Calculated elastic constant C44 and Poisson's ratio for crystals that contain barium

The table below lists 11 crystals that contain barium with their elastic constant C44 and Poisson's ratio. All of these values come from MACE-MPA-0 calculations run in MACE 0.3.16.

```
crystal            structure  C44 (GPa)  Poisson's ratio
BaSnO3      cubic perovskite      81.51            0.241
Ba2SnPbO6             P4/mmm      59.01            0.258
Ba2TiTaO6              Fm-3m      91.23            0.262
BaGeSO2               P4/mmm      44.37            0.264
Ba2Zr3PbO9            P4/mmm      67.33            0.280
K2BaS2                 P-3m1      13.97            0.283
Ba3Sc2O6              I4/mmm      39.87            0.303
BaNbAsO6                P312      31.35            0.312
BaSnO3                   R-3      29.02            0.328
BaSnTeO2              P4/mmm       6.46            0.332
Ba6GaN5             P6_3/mcm      10.09            0.343
```

If you sort by elastic constant C44, the Poisson's ratio tends to drop as you go along. It is a tendency, not a strict rule. Not every pair fits. For BaNbAsO6 the elastic constant C44 is 31.35 GPa and for K2BaS2 it is 13.97 GPa, so BaNbAsO6 is ahead there. Its Poisson's ratio, however, is higher: 0.312 for BaNbAsO6, 0.283 for K2BaS2. If you scan the Poisson's ratio column, the top value belongs to Ba6GaN5 with 0.343 and the bottom value to BaSnO3 (cubic perovskite) with 0.241.